Calculated formation energy, mean nearest-neighbour distance and minimum direct gap of crystals of space group I-42d

Listed below are the formation energy, mean nearest-neighbour distance and minimum direct gap of 11 crystals of space group I-42d. All values were obtained from LDA calculations in SIESTA.

| crystal | formation energy (eV/atom) | mean nearest-neighbour distance (Å) | minimum direct gap (eV) |
|---|---|---|---|
| NaBO2 | -2.62 | 1.673 | 6.7 |
| Mg2TeS | -1.20 | 2.530 | 2.5 |
| NaAlTe2 | -0.67 | 2.710 | 2.2 |
| AlAgS2 | -0.87 | 2.314 | 2.0 |
| AgBO2 | -1.77 | 1.708 | 1.7 |
| ScCuSe2 | -0.91 | 2.441 | 1.4 |
| MgGeAs2 | -0.24 | 2.482 | 0.6 |
| AlAuTe2 | -0.13 | 2.643 | 0.4 |
| InAgS2 | -0.55 | 2.474 | 0.3 |
| GaAgTe2 | -0.14 | 2.647 | 0.3 |
| GaCuSe2 | -0.39 | 2.395 | 0.2 |

A larger minimum direct gap is mostly accompanied by a lower formation energy in this table. AlAuTe2 and GaCuSe2 do not follow this trend. AlAuTe2 has the larger minimum direct gap (0.4 eV against 0.2 eV), but its formation energy is higher (-0.13 eV/atom against -0.39 eV/atom). The same deviation occurs for NaAlTe2 relative to AgBO2. The larger minimum direct gap belongs to NaAlTe2 (2.2 eV vs. 1.7 eV), but its formation energy is higher (-0.67 eV/atom vs. -1.77 eV/atom). With -0.13 eV/atom, the formation energy of AlAuTe2 is the highest in the set. With -2.62 eV/atom, that of NaBO2 is the lowest.